The minimum optical phonon frequency, longitudinal speed of sound and elastic constant C33 of crystals of space group P3m1

The table below holds the minimum optical phonon frequency, longitudinal speed of sound and elastic constant C33 of 12 crystals of space group P3m1, obtained from PBEsol calculations performed in GPAW 26.7.0.

| crystal | min. optical phonon at Γ (cm⁻¹) | longitudinal speed of sound (km/s) | C33 (GPa) |
|---|---|---|---|
| TiSi2C3 | 128 | 9.4 | 420.8 |
| TiTaMo | 166 | 5.0 | 265.8 |
| TiAl2Pt | 92 | 5.1 | 263.3 |
| ZnSnN2 | 90 | 5.8 | 241.6 |
| HfSiC2 | 159 | 5.9 | 238.8 |
| Ge7C | 48 | 5.2 | 197.9 |
| Al3As2P | 65 | 6.3 | 148.6 |
| Al3SbAsP | 52 | 5.7 | 134.9 |
| MgZnSeS | 67 | 4.9 | 110.2 |
| CdHg2Te2Se | 21 | 2.9 | 71.9 |
| Ge2SnTe2Se | 45 | 3.6 | 53.8 |
| Ge2SnTe3 | 54 | 3.6 | 53.0 |

TiTaMo has the highest minimum optical phonon frequency in the table at 166 cm⁻¹, while CdHg2Te2Se has the lowest at 21 cm⁻¹. A higher minimum optical phonon frequency mostly goes with a higher elastic constant C33.

Compared with Ge7C, MgZnSeS has a higher minimum optical phonon frequency, 67 cm⁻¹ against 48 cm⁻¹, and nevertheless a lower elastic constant C33, 110.2 GPa against 197.9 GPa. Averaged over the 3 crystals that contain titanium, the minimum optical phonon frequency is 129 cm⁻¹. The remaining crystals average 67 cm⁻¹.